### Calculated elastic constant C33 and Young's modulus for crystals of space group I-4m2 that contain oxygen

I used MACE 0.3.16 with MACE-MPA-0 to calculate the elastic constant C33 and Young's modulus of the 13 crystals of space group I-4m2 that contain oxygen in this table.

```
crystal    C33 (GPa)  Young's modulus (GPa)
TaNbGa2O8     421.27                    197
ZrNbGe2O8     399.70                    200
YNbSiGeO8     383.43                    197
Cs2INO8        18.61                     13
TiSiO4        297.70                    231
LaTi2TaO8     384.31                     72
TaNbAl2O8     374.89                    178
YTi2TaO8      378.62                    103
LuScAs2O8     347.70                    169
ScTaSi2O8     456.51                    248
ErTaO4        210.26                    134
TaNbB2O8      603.63                    342
ScNbSi2O8     445.31                    227
```

Of all entries, TaNbB2O8 comes out with the highest Young's modulus (342 GPa). The lowest Young's modulus is that of Cs2INO8, at 13 GPa. On the whole, the elastic constant C33 is higher where the Young's modulus is higher. TiSiO4 and LaTi2TaO8 go against this. TiSiO4 has the higher Young's modulus of the two, 231 GPa compared with 72 GPa, but its elastic constant C33, 297.70 GPa, is lower than the 384.31 GPa of LaTi2TaO8. I split the table: the 6 crystals that contain niobium average 224 GPa in Young's modulus, the remaining ones 139 GPa. In the series TaNbB2O8 342 GPa, TaNbAl2O8 178 GPa, TaNbGa2O8 197 GPa, where one element is replaced by the next one down its group, the Young's modulus does not change in one direction only.